Volume per atom, formation energy and maximum atomic spin moment of crystals of space group P4/mmm

Let's start with the table. It has 8 crystals of space group P4/mmm, and the volume per atom, formation energy and maximum atomic spin moment for each come from calculations with PBEsol in VASP 6.6.1.

```
crystal	volume per atom (Å³)	formation energy (eV/atom)	max. spin moment of an atom (μB)
ScFeBi2O6	12.020	-1.6483	2.297
MnGa2Ir	13.369	-0.2534	2.374
Mg2MnFeO6	9.854	-1.6493	2.605
Ba2TiMnO6	12.238	-2.7313	2.647
Fe5Co2NiPt2	11.924	-0.0646	2.746
FeNi6Pd	11.049	-0.0241	2.776
LaEuTi2O6	11.823	-3.3370	6.560
EuPb3	28.475	-0.4629	6.564
```

Knowing the formation energy of a crystal in this table doesn't really tell you much about its volume per atom. Among these crystals, EuPb3 has the largest volume per atom, 28.475 Å³, while Mg2MnFeO6 has the smallest, 9.854 Å³.

So a word of caution: whether every crystal here can be made is not something these calculations show, and a few are known only on paper.